**Table of gap between filled and empty levels and maximum shift of a host atom for zirconium interstitials**

Here are 8 zirconium interstitials. The gap between filled and empty levels and maximum shift of a host atom in each row come from PBE calculations run in VASP.

| crystal | crystal structure | defect | gap between filled and empty levels (eV) | max. shift of a host atom (Å) |
|---|---|---|---|---|
| ZrHfTi2O8 | I-4 | Zr interstitial, cell of 25 atoms | 0.1 | 0.50 |
| SrZrNb2O8 | C2 | Zr interstitial, cell of 25 atoms | 0.1 | 0.31 |
| ZrTiPb2O6 | P4mm | Zr interstitial, cell of 31 atoms | 0.1 | 1.86 |
| Zr2HfTiO8 | I-4 | Zr interstitial, cell of 25 atoms | 0.2 | 0.29 |
| ZrHfO4 | P-4m2 | Zr interstitial, cell of 25 atoms | 0.9 | 0.20 |
| ZrHf3O8 | Amm2 | Zr interstitial, cell of 25 atoms | 0.9 | 0.20 |
| Zr3HfO8 | Amm2 | Zr interstitial, cell of 25 atoms | 1.0 | 0.20 |
| ZrO2 | P4_2/nmc | Zr interstitial, cell of 25 atoms | 1.1 | 0.20 |

Crystals with a larger gap between filled and empty levels mostly have a smaller maximum shift of a host atom. Mean maximum shift of a host atom: 0.88 Å for the 3 crystals that contain titanium, 0.22 Å for all others.